**Comparing Young's modulus and basal-plane Drude plasma energy among crystals of the CsCl type**

Using VASP 6.6.1 with PBE, the Young's modulus and basal-plane Drude plasma energy were calculated for 7 crystals of the CsCl type, and the results are gathered in the table.

```
crystal  Young's modulus (GPa)  basal-plane Drude plasma energy (eV)
ScRu                    145.51                                  7.33
AlNi                    187.25                                  7.19
CuPd                    123.72                                  5.69
AlRh                    237.69                                  4.83
BeNi                    235.97                                  6.38
AlRu                    273.91                                  7.60
AlCo                    272.52                                  4.01
```

We find no consistent pattern linking the Young's modulus to the basal-plane Drude plasma energy in this table.